This page gathers Fermi velocity, density of states near the Fermi level and volume per atom for 10 crystals that contain platinum. None of these numbers are measured. They come from HISS calculations run in the unnamed code.

| crystal | mean Fermi velocity (×10⁵ m/s) | DOS within 0.2 eV of the Fermi level (states/eV per atom) | volume per atom (Å³) |
|---|---|---|---|
| PdPt2 (I4/mmm) | 5.2 | 1.1 | 14.872 |
| Pt3W (I4/mmm) | 6.0 | 0.5 | 14.889 |
| CuPt2 (I4/mmm) | 6.4 | 0.6 | 14.061 |
| AuPt2 (I4/mmm) | 5.7 | 0.7 | 15.813 |
| Au2Pt (Immm) | 11.6 | 0.3 | 16.602 |
| Pt2Rh (I4/mmm) | 5.7 | 0.9 | 14.528 |
| AgPt2 (I4/mmm) | 6.4 | 0.6 | 15.799 |
| AgPt3 (I4/mmm) | 4.1 | 0.8 | 15.475 |
| Pt3Mo (I4/mmm) | 6.6 | 0.5 | 14.823 |
| PtRu2 (Immm) | 6.6 | 0.5 | 13.687 |

The volume per atom ranges from 13.687 Å³ for PtRu2 up to 16.602 Å³ for Au2Pt. We do not see any clear link between volume per atom and density of states near the Fermi level for these crystals. PdPt2 and Pt3Mo almost match in volume per atom, at 14.872 Å³ and 14.823 Å³, but differ clearly in density of states near the Fermi level, at 1.1 states/eV per atom and 0.5 states/eV per atom. The series CuPt2 14.061 Å³, AgPt2 15.799 Å³, AuPt2 15.813 Å³ shows a steady rise in volume per atom as one element moves down its group.